### Band gaps of crystals that contain nitrogen

Listed below are 7 crystals that contain nitrogen. Their band gaps were calculated in VASP 6.6.1 with DD-r2SCANH. Prior structure relaxation: HSE06. The mean atomic mass is not calculated but taken from the formula.

| crystal | structure | mean atomic mass (u) | band gap (eV) |
|---|---|---|---|
| CaTaNO2 | P4mm | 53.4 | 4.01 |
| Sc2InN3 | I4/mmm | 41.1 | 1.70 |
| Ge3N4 | P6_3/m | 39.1 | 4.39 |
| ScAlN2 | P4/mmm | 25.0 | 1.79 |
| PNO | I2_12_12_1 | 20.3 | 8.59 |
| Mg2PN3 | Cmc2_1 | 20.3 | 6.14 |
| Si3N4 | P31c | 20.0 | 7.19 |

Crystals with a higher mean atomic mass mostly have a smaller band gap. For CaTaNO2 the mean atomic mass is higher than for Sc2InN3 (53.4 u, 41.1 u), but the band gap is larger (4.01 eV, 1.70 eV). PNO tops the table in band gap with 8.59 eV, and Sc2InN3 comes last with 1.70 eV.